The table below lists the electronic permittivity, volume per atom and static permittivity of 7 crystals that contain silicon, all calculated with PBEsol in Quantum ESPRESSO 7.5.

| crystal | electronic relative permittivity | volume per atom (Å³) | static relative permittivity |
|---|---|---|---|
| SiO2 (Ama2) | 2.22 | 15.34 | 4 |
| SiO2 (C222_1) | 2.23 | 15.25 | 4 |
| ZrSiO4 (F-43m) | 2.32 | 23.36 | 4 |
| Si3N4 (P6_3/m) | 4.31 | 10.48 | 8 |
| SiC3 (P3m1) | 7.29 | 8.05 | 9 |
| Si2SnC3 (Cmc2_1) | 8.19 | 11.90 | 12 |
| SiGe3O8 (C2/m) | 4.17 | 9.02 | 13 |

The volume per atom ranges from 8.05 Å³ for SiC3 up to 23.36 Å³ for ZrSiO4. There is a rough trend that the static permittivity is lower where the volume per atom is larger.

The trend breaks for Si2SnC3 and Si3N4. Si2SnC3 has a volume per atom of 11.90 Å³ and Si3N4 one of 10.48 Å³, yet the static permittivity is 12 for Si2SnC3 and 8 for Si3N4, so higher for Si2SnC3. Crystals that contain oxygen (4 of them) have a mean volume per atom of 15.74 Å³, compared with 10.14 Å³ for the others.